Point defects in crystals that contain tellurium, maximum gap near the Fermi level and outward shift of the neighbours

Below are 11 point defects in crystals that contain tellurium with their maximum gap near the Fermi level and outward shift of the neighbours. All values were calculated in CP2K 2026.2 at the optB88-vdW level.

```json
[
  {"crystal": "Pb4TeSe3", "crystal structure": "Cmmm", "defect": "Se vacancy (site 2 of 2), cell of 31 atoms", "max. gap near the Fermi level (eV)": 0.25, "mean outward shift of neighbours (Å)": -0.048},
  {"crystal": "GeSb2Te2Se2", "crystal structure": "R3m", "defect": "Sb vacancy (next to 6 Se), cell of 27 atoms", "max. gap near the Fermi level (eV)": 0.33, "mean outward shift of neighbours (Å)": 0.075},
  {"crystal": "BiSb3Te6", "crystal structure": "R3m", "defect": "Sb vacancy (site 2 of 3), cell of 29 atoms", "max. gap near the Fermi level (eV)": 0.35, "mean outward shift of neighbours (Å)": -0.002},
  {"crystal": "WMoTeS3", "crystal structure": "P3m1", "defect": "S-on-Te antisite, cell of 24 atoms", "max. gap near the Fermi level (eV)": 0.40, "mean outward shift of neighbours (Å)": -0.044},
  {"crystal": "Sb2TeSe2", "crystal structure": "R3m", "defect": "Sb vacancy (next to 6 Se), cell of 34 atoms", "max. gap near the Fermi level (eV)": 0.45, "mean outward shift of neighbours (Å)": 0.074},
  {"crystal": "YTeF", "crystal structure": "R-3m", "defect": "F vacancy, cell of 23 atoms", "max. gap near the Fermi level (eV)": 0.49, "mean outward shift of neighbours (Å)": -0.271},
  {"crystal": "GeBi2Te4", "crystal structure": "R-3m", "defect": "Bi-on-Ge antisite, cell of 28 atoms", "max. gap near the Fermi level (eV)": 0.50, "mean outward shift of neighbours (Å)": 0.111},
  {"crystal": "Sb4Te2Se3S", "crystal structure": "Cm", "defect": "Se vacancy (site 3 of 3), cell of 29 atoms", "max. gap near the Fermi level (eV)": 0.51, "mean outward shift of neighbours (Å)": -0.122},
  {"crystal": "GeSn2Te2Se", "crystal structure": "P3m1", "defect": "Sn vacancy (next to 6 Te), cell of 23 atoms", "max. gap near the Fermi level (eV)": 0.61, "mean outward shift of neighbours (Å)": -0.069},
  {"crystal": "BaTe", "crystal structure": "CsCl type", "defect": "Te vacancy, cell of 31 atoms", "max. gap near the Fermi level (eV)": 0.82, "mean outward shift of neighbours (Å)": 0.166},
  {"crystal": "Li3NbTe2S2", "crystal structure": "Cmm2", "defect": "S-on-Te antisite, cell of 32 atoms", "max. gap near the Fermi level (eV)": 1.15, "mean outward shift of neighbours (Å)": -0.282}
]
```

The S-on-Te antisite in Li3NbTe2S2 has the largest maximum gap near the Fermi level, at 1.15 eV. The Se vacancy in Pb4TeSe3 has the smallest, at 0.25 eV. In this table the maximum gap near the Fermi level and the outward shift of the neighbours show no clear relation.